Calculated defect formation energy and maximum shift of a host atom for point defects in crystals that contain selenium

Using GPAW with PBEsol, we computed the defect formation energy and maximum shift of a host atom of 15 point defects in crystals that contain selenium. The table gives the values.

```
crystal	crystal structure	defect	defect formation energy (eV)	max. shift of a host atom (Å)
HgCdSe2	P-4m2	F interstitial, cell of 33 atoms	-1.5	0.3
NaLiY2Se4	C2/m	Y interstitial, cell of 33 atoms	-0.6	3.6
InCuSeS	Pmm2	Cu vacancy, cell of 31 atoms	0.6	0.1
Ge2SeS	–	Ge vacancy (next to 2 S and 1 Se), sheet, cell of 31 atoms	0.9	0.3
ZnIn2Se4	I-4	In-on-Zn antisite, cell of 35 atoms	1.0	0.2
BiSbTe2Se	–	Te-on-Bi antisite, sheet, cell of 20 atoms	1.2	0.4
Bi4Te5Se	–	Te vacancy (site 1 of 3), sheet, cell of 19 atoms	1.4	0.3
Na2Li2TeSe	R3m	Na vacancy (next to 6 Li, 3 Se and 1 Te), cell of 23 atoms	2.5	0.6
Cd3Se2S	P3m1	S vacancy (site 1 of 2), cell of 35 atoms	2.8	0.8
AlCuSe2	I-42d	Al interstitial, cell of 33 atoms	2.8	2.3
Zn2Cd2TeSe3	P3m1	Cd vacancy (next to 4 Se), cell of 31 atoms	2.9	0.3
Zn6SeS5	P3m1	Zn vacancy (site 2 of 6), cell of 35 atoms	3.1	0.2
ZnSe2	Pa-3	Se-on-Zn antisite, cell of 24 atoms	3.5	0.1
Ga2BiSe4	P4/nnc	Ga vacancy (site 1 of 2), cell of 27 atoms	3.9	1.0
WMo2Se6	–	Se-on-Mo antisite (site 1 of 2), sheet, cell of 27 atoms	5.2	0.2
```

No clear trend linked the defect formation energy to the maximum shift of a host atom in this set of crystals. We considered neutral defects only, with energies given for exchange of atoms with the pure elements.